**Films that contain oxygen: electron affinity, ionisation energy and band gap**

The table below lists the electron affinity, ionisation energy and band gap of 17 films that contain oxygen, all calculated with PBE in GPAW.

| crystal | crystal structure | film | electron affinity (eV) | ionisation energy (eV) | band gap (eV) |
|---|---|---|---|---|---|
| Hf3W2O10(001) | – | 8 Å, W at the surface | 3.55 | 3.9 | 0.3 |
| CdO(110) | zinc blende | 14.6 Å | 5.31 | 5.7 | 0.4 |
| Li2NbBiO6(11-20) | R-3 | 10.5 Å | 6.35 | 7.1 | 0.7 |
| WO3(100) | P4/ncc | 13.4 Å | 7.62 | 8.5 | 0.9 |
| GeSnO4(001) | P2_1/c | 7.7 Å | 6.05 | 7.2 | 1.2 |
| AlAgO2(11-20) | R-3m | 4.4 Å | 3.81 | 5.3 | 1.5 |
| GaIn3O6(0001) | – | 10 Å, Ga at the surface | 5.52 | 7.1 | 1.6 |
| MgZn2O3(010) | – | 15 Å, Zn at the surface | 4.51 | 6.1 | 1.6 |
| ZrO2(010) | – | 8 Å, Zr at the surface | 1.67 | 3.7 | 2.0 |
| Hf3Ti2O10(001) | – | 8 Å, Ti at the surface | 4.02 | 6.1 | 2.1 |
| GeO2(001) | Pbcn | 9.7 Å | 5.31 | 7.5 | 2.2 |
| ZrHfO4(010) | Pmmn | 5.4 Å | 2.30 | 4.9 | 2.6 |
| TiO2(001) | P2_1/c | 5.0 Å | 4.62 | 7.4 | 2.8 |
| YTaO4(100) | P2_1 | 10.3 Å | 3.65 | 6.7 | 3.1 |
| PbCO3(001) | Pnma | 17.1 Å | 2.67 | 5.9 | 3.2 |
| Sc2Si2O7(110) | C2/m | 5.1 Å | 3.29 | 6.9 | 3.6 |
| Li2CO3(001) | C2/c | 8.7 Å | 0.63 | 5.8 | 5.2 |

Taken as a whole, the entries with a higher ionisation energy also show a larger electron affinity in most cases. The trend does not hold for Sc2Si2O7(110) and CdO(110). Although the ionisation energy of Sc2Si2O7(110) is higher (6.9 eV compared with 5.7 eV), its electron affinity of 3.29 eV is smaller than the 5.31 eV of CdO(110). Another exception concerns Li2CO3(001) and Hf3W2O10(001). Although the ionisation energy of Li2CO3(001) (5.8 eV) is higher than that of Hf3W2O10(001) (3.9 eV), the electron affinity of Li2CO3(001) (0.63 eV) is smaller than that of Hf3W2O10(001) (3.55 eV). For the 3 entries that contain hafnium, the ionisation energy averages 5.0 eV. The corresponding mean for the other entries is 6.5 eV. Of all entries, WO3(100) shows the highest ionisation energy (8.5 eV). At the other end stands ZrO2(010), with 3.7 eV.